Table of density of states near the Fermi level and substitution energy for cobalt-doped crystals that contain silicon

The 9 cobalt-doped crystals that contain silicon in the table below were calculated with r2SCAN in VASP, and for each we give the density of states near the Fermi level and substitution energy.

<table>
<tr><th>crystal</th><th>crystal structure</th><th>defect</th><th>DOS within 0.4 eV of the Fermi level (states/eV per atom)</th><th>substitution energy (eV)</th></tr>
<tr><td>Si3Sn2C</td><td>P3m1</td><td>Co-doped, cell of 24 atoms</td><td>0.25</td><td>1.080</td></tr>
<tr><td>Rh3Si2</td><td>P-3m1</td><td>Co-doped, cell of 30 atoms</td><td>0.23</td><td>1.049</td></tr>
<tr><td>Pd2Si</td><td>P-62m</td><td>Co-doped, cell of 27 atoms</td><td>0.29</td><td>0.900</td></tr>
<tr><td>Cr3Si</td><td>Pm-3n</td><td>Co-doped, cell of 32 atoms</td><td>0.73</td><td>0.703</td></tr>
<tr><td>Ni2Si3</td><td>P6_3/mmc</td><td>Co-doped, cell of 30 atoms</td><td>0.28</td><td>0.106</td></tr>
<tr><td>Fe5SiB2</td><td>I4/mcm</td><td>Co-doped, cell of 32 atoms</td><td>0.55</td><td>0.092</td></tr>
<tr><td>FeSi</td><td>CsCl type</td><td>Co-doped, cell of 32 atoms</td><td>0.24</td><td>0.019</td></tr>
<tr><td>Ni3PtSi4</td><td>Pm</td><td>Co-doped, cell of 32 atoms</td><td>0.27</td><td>-0.095</td></tr>
<tr><td>NiPdSi2</td><td>Pmn2_1</td><td>Co-doped, cell of 32 atoms</td><td>0.28</td><td>-0.168</td></tr>
</table>

Knowing the density of states near the Fermi level of a crystal in this set says little about its substitution energy.

The energies below are for neutral defects, where atoms are exchanged with the pure elements.